## Crystals that contain lanthanum: calculated density, elastic constant C12, Debye temperature and shear modulus

We calculated the density, elastic constant C12, Debye temperature and shear modulus of 9 crystals that contain lanthanum with PBEsol, using CP2K, and collect the results in the table below.

| crystal | structure | density (g/cm³) | C12 (GPa) | elastic Debye temperature (K) | shear modulus (GPa) |
|---|---|---|---|---|---|
| LaSb | rock salt | 6.32 | 13.7 | 226.42 | 31.1 |
| LaSe | rock salt | 6.52 | 19.6 | 241.36 | 31.3 |
| LaAs | rock salt | 6.12 | 21.4 | 285.91 | 43.3 |
| LaP | rock salt | 5.21 | 26.8 | 331.87 | 47.4 |
| LaAl2 | cubic Laves | 4.79 | 31.3 | 370.46 | 48.0 |
| LaN | rock salt | 6.89 | 81.3 | 407.05 | 72.7 |
| KLaTi2O6 | P4/mmm | 5.18 | 97.5 | 578.73 | 81.3 |
| LaScO3 | P-6m2 | 4.17 | 103.6 | 377.36 | 37.0 |
| La2O3 | P-3m1 | 6.64 | 129.2 | 338.07 | 43.6 |

Values of the elastic constant C12 span the interval between 13.7 GPa, found for LaSb, and 129.2 GPa, found for La2O3. A higher Debye temperature is, for most of the crystals, accompanied by a higher elastic constant C12.

This trend is not without exceptions. LaN has a higher Debye temperature than La2O3 (407.05 K against 338.07 K), yet its elastic constant C12 is lower (81.3 GPa against 129.2 GPa). Each step down the group in the series LaN 81.3 GPa, LaP 26.8 GPa, LaAs 21.4 GPa, LaSb 13.7 GPa is accompanied by a decrease in the elastic constant C12. LaAl2 and LaScO3 have nearly the same Debye temperature (370.46 K and 377.36 K) but clearly different values of the elastic constant C12 (31.3 GPa and 103.6 GPa).